# Calculated lattice parameter a and density of crystals of space group Imm2

For this exercise I calculated the lattice parameter a and density of 8 crystals of space group Imm2 with rVV10, running VASP 6.6.1, and collected the results in the table below. The mean atomic mass in the table is not a result of the calculations. It follows from the formula alone.

```
crystal	a (Å)	mean atomic mass (u)	density (g/cm³)
VMoP2	3.216	52	6.1
Nb3MoS8	3.336	53	4.4
NbVP2	3.266	51	5.6
AlGa2B2N5	2.930	26	4.7
HfVP2	3.274	73	7.5
VCrP2	3.096	41	5.2
TaNbBi2	3.855	173	12.0
GaB2As3	3.615	53	5.1
```

The lattice parameter a ranges from 2.930 Å for AlGa2B2N5 up to 3.855 Å for TaNbBi2. As a rule, where the mean atomic mass is higher, the lattice parameter a is larger too. Among the exceptions I count HfVP2 and GaB2As3. Here the crystal with the higher mean atomic mass, HfVP2 (73 u against 53 u), has the smaller lattice parameter a (3.274 Å against 3.615 Å).